# Debye temperature and volume per atom for a set of crystals of space group C2/m

Using SevenNet with SevenNet-0, Debye temperature and volume per atom were computed for 9 crystals of space group C2/m, and these values make up the table below.

| crystal | elastic Debye temperature (K) | volume per atom (Å³) |
|---|---|---|
| Cs2CuAuO2 | 122.5 | 29.18 |
| WMo3N4 | 548.6 | 10.24 |
| LuScSi2O7 | 531.7 | 12.25 |
| Fe3CoNi2 | 358.7 | 11.32 |
| Ca2HfRuO6 | 461.3 | 12.48 |
| BaSrO4 | 207.9 | 20.00 |
| GeO2 | 572.1 | 10.28 |
| Co2NiPt3 | 300.6 | 13.62 |
| ZrHf5N6 | 400.6 | 11.79 |

Reading down the column, Cs2CuAuO2 has the largest volume per atom, 29.18 Å³, and WMo3N4 the smallest, 10.24 Å³. If the rows are compared pairwise, the one with the higher Debye temperature usually has the smaller volume per atom. Compare LuScSi2O7 with Fe3CoNi2. With 531.7 K against 358.7 K, LuScSi2O7 has the higher Debye temperature, and still its volume per atom is larger: 12.25 Å³ against 11.32 Å³.